Crystals of three elements: mean nearest-neighbour distance and bulk modulus

The 11 crystals of three elements in the table below are compared by their mean nearest-neighbour distance and bulk modulus. Every entry is a calculated value, obtained with SevenNet-l3i5 as implemented in SevenNet.

```
crystal,mean nearest-neighbour distance (Å),bulk modulus (GPa)
ZrMoN2 (P-6),2.1482,261
W3Si4Ge2 (Fmm2),2.6452,221
ScTaO4 (P-1),1.9927,169
Ga3InN4 (P-43m),2.0086,159
InAu2Pd (P3m1),2.8277,95
Al5As2P3 (R3m),2.3958,79
W3SeO12 (R-3),1.8762,77
Al5In2P7 (I-4m2),2.4174,72
Al2InP3 (P3m1),2.4059,68
Na2SiO3 (Cmc2_1),1.8632,63
SiGe4Sn5 (R3m),2.6244,48
```

Of all the entries, ZrMoN2 shows the highest bulk modulus and SiGe4Sn5 the lowest: 261 GPa against 48 GPa. In this table, the mean nearest-neighbour distance and the bulk modulus show no clear relation to each other. Averaged over the 3 crystals that contain phosphorus, the bulk modulus is 73 GPa. For the remainder, the average is 137 GPa. Although their mean nearest-neighbour distances are almost equal (2.6452 Å for W3Si4Ge2, 2.6244 Å for SiGe4Sn5), the two differ markedly in bulk modulus, at 221 GPa and 48 GPa.